## Table of mean nearest-neighbour distance and surface energy for films with (110) faces

This table collects calculated mean nearest-neighbour distance and surface energy for 11 films with (110) faces. The method throughout is PET-OMAD-S, and the program is UPET 0.3.1.

| crystal | crystal structure | film | mean nearest-neighbour distance (Å) | surface energy (J/m²) |
|---|---|---|---|---|
| SnS(110) | Pnma | 5.6 Å | 2.5262 | 0.543 |
| CaBe2Ge2(110) | P4/nmm | 8.0 Å | 2.4334 | 0.978 |
| AgGaS2(110) | I-42d | 16.0 Å | 2.3136 | 0.400 |
| Ti3Nb2N5(110) | I4/mmm | 6.4 Å | 2.0697 | 1.189 |
| Si2GeSn(110) | P4/mmm | 10.9 Å | 2.6088 | 0.416 |
| HfSi2(110) | Cmcm | 10.7 Å | 2.5284 | 1.985 |
| InAs(110) | zinc blende | 12.9 Å | 2.6223 | 0.520 |
| Nb(110) | bcc | 6.9 Å | 2.7649 | 2.121 |
| ReTe2(110) | Pa-3 | 4.6 Å | 2.6176 | 0.809 |
| GePb(110) | zinc blende | 9.1 Å | 2.7541 | 0.589 |
| ZrSiO4(110) | I4_1/amd | 4.7 Å | 1.7270 | 1.274 |

No clear connection between the surface energy and the mean nearest-neighbour distance can be seen in these data. Among these crystals the surface energy is highest for Nb(110) and lowest for AgGaS2(110), with values of 2.121 J/m² and 0.400 J/m².